Calculations with VASP 6.6.1 at the r2SCAN level supply the effective electron mass and mean nearest-neighbour distance of the 13 sheets that contain antimony assembled in the table.

| crystal | electron mass (mₑ) | mean nearest-neighbour distance (Å) |
|---|---|---|
| PbSb2Te4 | 0.110 | 3.09 |
| SnSb2Te4 | 0.113 | 3.07 |
| Bi5SbTe8Se | 0.113 | 3.06 |
| ScBi2SbTe6 | 0.250 | 2.97 |
| Bi2Sb2Te3Se3 | 0.127 | 2.90 |
| Sb2TeSe2 | 0.115 | 2.88 |
| Bi2Sb2TeSe5 | 0.128 | 2.88 |
| InBi2SbSe6 | 0.201 | 2.80 |
| ScSbSe3 | 0.259 | 2.73 |
| InGe2SbS5 | 0.289 | 2.65 |
| Sn2SbPCl2 | 0.138 | 2.44 |
| Sb2AsPS8 | 0.565 | 2.16 |
| SbAsO4 | 0.733 | 1.75 |

SbAsO4 has the smallest mean nearest-neighbour distance in the table, 1.75 Å, whereas that of PbSb2Te4, 3.09 Å, is the largest. On the whole, the mean nearest-neighbour distance and the effective electron mass move in opposite directions: where the mean nearest-neighbour distance is larger, the effective electron mass is usually smaller. A counterexample is provided by ScBi2SbTe6, whose mean nearest-neighbour distance is larger than that of Sb2TeSe2 (2.97 Å against 2.88 Å) while its effective electron mass is larger (0.250 mₑ against 0.115 mₑ). Another case runs against the tendency. Although the mean nearest-neighbour distance of ScSbSe3 (2.73 Å) is larger than that of Sn2SbPCl2 (2.44 Å), its effective electron mass, at 0.259 mₑ, is larger than the 0.138 mₑ found for Sn2SbPCl2.